Results for point defects in crystals that contain niobium: distance to the site's neighbours and change in volume per atom

Calculations with vdW-DF-C09 in SIESTA 5.4.2 were carried out for 7 point defects in crystals that contain niobium. The table gives the resulting distance to the site's neighbours and change in volume per atom.

| crystal | crystal structure | defect | mean distance to neighbours (Å) | change in volume (%) |
|---|---|---|---|---|
| NbMnBr6 | P-31m | 16.7% S | 2.310 | −3.50 |
| NbWTeSe3 | Pm | 16.7% P | 2.457 | −1.08 |
| NbWSe2S2 | P-6m2 | 12.5% As | 2.666 | −0.71 |
| HfNbSiGeO8 | I-4m2 | 4.17% N | 1.692 | −0.09 |
| TaNbRu2 | P4/mmm | 25% W, −0.8% biaxial strain in the (001) plane | 2.648 | 0.33 |
| Ta2Nb3N5 | Amm2 | 10% C | 2.222 | 0.44 |
| NbS2 | CdI2 type | 12.5% Se | 2.611 | 2.43 |

Sorting the crystals by change in volume per atom does not bring out any consistent trend in the distance to the site's neighbours.